### Table of band gaps for crystals of space group F-43m

7 crystals of space group F-43m were calculated with PBEsol in GPAW 26.7.0. The table gives their band gaps. Before the calculations, each structure was relaxed using PBE. The mean atomic mass is not a calculated result. It follows from the formula. Whether every crystal here can actually be made is not settled by these calculations, and some are known only on paper.

| crystal | band gap (eV) | mean atomic mass (u) |
|---|---|---|
| BaSrFeBiSe6 | 0.0 | 96.4 |
| FeCuIr4Se8 | 0.0 | 108.6 |
| AlCo4CuSe8 | 0.2 | 68.4 |
| SrNbCrGeO6 | 0.3 | 40.1 |
| SrNbCrSnO6 | 0.6 | 44.7 |
| SrNbCrPbO6 | 0.6 | 53.6 |
| SiGe5N8 | 1.8 | 35.9 |

- As a rule, the entries with larger band gaps show lower mean atomic masses.
- The trend breaks for SrNbCrPbO6 and SrNbCrGeO6. Although the band gap of SrNbCrPbO6 is larger, at 0.6 eV against 0.3 eV, its mean atomic mass of 53.6 u is higher than the 40.1 u of SrNbCrGeO6.
- The 3 crystals that contain selenium have a mean band gap of 0.1 eV, the others one of 0.8 eV.